### Results for crystals of space group P4/mmm that contain carbon: elastic constant C11 and bulk modulus

For 10 crystals of space group P4/mmm that contain carbon, the elastic constant C11 and bulk modulus come from calculations with MACE-MPA-0 in MACE. The table collects them. Unlike the other columns, the mean atomic mass was not calculated. It is taken from the formula.

| crystal | C11 (GPa) | bulk modulus (GPa) | mean atomic mass (u) |
|---|---|---|---|
| HfNbC2 | 564.72 | 301 | 74 |
| FeCo2SnC | 391.48 | 220 | 61 |
| MgAlNi6C2 | 315.36 | 176 | 43 |
| TaNbC2 | 617.50 | 362 | 74 |
| VCrCN | 479.45 | 282 | 32 |
| NbV3C4 | 550.38 | 311 | 37 |
| Mn6InAuC2 | 236.37 | 134 | 67 |
| HfTaNb2C4 | 677.37 | 328 | 74 |
| ZnAlNi6C2 | 329.76 | 182 | 47 |
| MgNbC2 | 357.16 | 208 | 35 |

The highest elastic constant C11 belongs to HfTaNb2C4, at 677.37 GPa. The lowest belongs to Mn6InAuC2, at 236.37 GPa. As a tendency, the bulk modulus is higher in crystals whose elastic constant C11 is higher. An exception to the trend: HfNbC2 has a higher elastic constant C11 than NbV3C4 (564.72 GPa against 550.38 GPa), but a lower bulk modulus (301 GPa against 311 GPa). The mean elastic constant C11 is 553.43 GPa for the 5 crystals that contain niobium, and 350.48 GPa for the others.